Minimum direct gap and effective electron mass of crystals of space group P3m1

SIESTA calculations at the PW91 level supplied the minimum direct gap and effective electron mass of the 8 crystals of space group P3m1 collected here. Before these calculations, the crystal structures were relaxed with PBEsol. No calculation is behind the mean atomic mass. The formula of each crystal determines it.

```
crystal,minimum direct gap (eV),mean atomic mass (u),electron mass (mₑ)
TiSiSn2O8,2.89,36.78,0.7
ZrSiSn2O8,2.76,40.39,0.7
HfSiSn2O8,2.73,47.67,0.7
Al5GaP6,2.01,32.54,0.4
MgZnCd2S4,1.73,55.34,0.2
AlB2PN2,1.42,17.93,0.5
MgCdSnO3,0.74,50.57,0.3
Al5GaSb6,0.64,77.93,0.1
```

A larger effective electron mass generally goes with a larger minimum direct gap here, although individual crystals may not follow it. One pair that goes against it is AlB2PN2 and Al5GaP6. Although AlB2PN2 has the larger effective electron mass, 0.5 mₑ compared with 0.4 mₑ, its minimum direct gap of 1.42 eV is smaller than the 2.01 eV of Al5GaP6. The 3 crystals that contain silicon have a mean effective electron mass of 0.7 mₑ, against 0.3 mₑ for the rest.